# Calculated band gaps of crystals that contain indium

Below are 11 crystals that contain indium with their band gaps. We computed them with LDA, using Quantum ESPRESSO. Geometries were taken from an earlier relaxation with PBEsol. The mean atomic mass was not computed. It is taken from each formula. Band gaps from LDA are usually smaller than measured ones.

```
crystal             band gap (eV)  mean atomic mass (u)
Li2AlInTe4 (I-4)              1.7                  83.3
ScInAu2F6 (Fm-3m)             0.0                  66.8
InHgO (Cmme)                  0.0                 110.5
GaInP2 (P3m1)                 0.6                  61.6
In4SbAs3 (P-43m)              0.0                 100.7
In2O3 (R-3c)                  1.1                  55.5
GaIn3O6 (R3)                  1.3                  51.0
GaInSe2 (Pmn2_1)              0.5                  85.6
GaIn4As4P (I-4m2)             0.0                  86.0
KIn3Sb2Te2 (P-4m2)            0.0                 110.3
SrIn2P2 (P6_3/mmc)            0.2                  75.8
```

Where the mean atomic mass is higher, the band gap is usually smaller. The trend fails for Li2AlInTe4 and GaInP2. Li2AlInTe4 has the higher mean atomic mass of the two, 83.3 u against 61.6 u. Still, its band gap is larger, at 1.7 eV against 0.6 eV.